Calculations with HSE06 in VASP 6.6.1 provided the minimum direct gaps of 9 crystals of two elements, which are presented in the following table. Structural relaxation was carried out beforehand with a different method, PBE. The mean atomic mass given in the table is not a calculated quantity. It follows directly from the chemical formula.

| crystal | structure | minimum direct gap (eV) | mean atomic mass (u) |
|---|---|---|---|
| AuCl | P6_3/mmc | 0.814 | 116.21 |
| CsBr | rock salt | 5.403 | 106.41 |
| ZnSe | zinc blende | 2.277 | 72.18 |
| LuF3 | P-3m1 | 9.573 | 57.99 |
| RuP2 | Pnnm | 1.757 | 54.34 |
| Si3Ge | P3m1 | 1.290 | 39.22 |
| Si11Ge | Pmm2 | 1.325 | 31.80 |
| CaF2 | rutile | 8.837 | 26.02 |
| Si3C5 | P-43m | 2.339 | 18.04 |

With a minimum direct gap of 9.573 eV, LuF3 stands at the top of the set. AuCl stands at the bottom, with 0.814 eV. Within this set, the minimum direct gap offers no reliable guide to the mean atomic mass.